Here you will find calculated values of the density of states near the Fermi level and change in volume per atom for 12 lead-doped crystals. The calculations were done with r2SCAN in VASP 6.6.1.

```
crystal    crystal structure                      defect  DOS within 0.4 eV of the Fermi level (states/eV per atom)  change in volume (%)
InSnO4                 I-4m2  Pb-doped, cell of 30 atoms                                                       1.05                   1.6
Sc6FeSb2               P-62m  Pb-doped, cell of 27 atoms                                                       0.88                   0.5
GaCuSn2O6                 R3  Pb-doped, cell of 40 atoms                                                       0.59                   4.0
Rh2Bi           antifluorite  Pb-doped, cell of 24 atoms                                                       0.53                   0.0
AlGaNi2              Heusler  Pb-doped, cell of 32 atoms                                                       0.44                   3.1
TaNbMo2P4               Amm2  Pb-doped, cell of 24 atoms                                                       0.42                   4.7
GaW3                   Pm-3n  Pb-doped, cell of 32 atoms                                                       0.40                   1.6
HfTi2N3               I4/mmm  Pb-doped, cell of 30 atoms                                                       0.37                   3.9
ZrTiCN                P4/mmm  Pb-doped, cell of 32 atoms                                                       0.30                   3.8
Hf2SiAs3               P-4m2  Pb-doped, cell of 24 atoms                                                       0.29                   2.6
HfAl3                 I4/mmm  Pb-doped, cell of 36 atoms                                                       0.28                   1.8
Ga2SbP                  P3m1  Pb-doped, cell of 36 atoms                                                       0.11                   2.4
```

The largest change in volume per atom in the table belongs to Pb-doped TaNbMo2P4, at 4.7 %. The smallest belongs to Pb-doped Rh2Bi, at 0.0 %. There is no clear connection between the change in volume per atom and the density of states near the Fermi level among these crystals.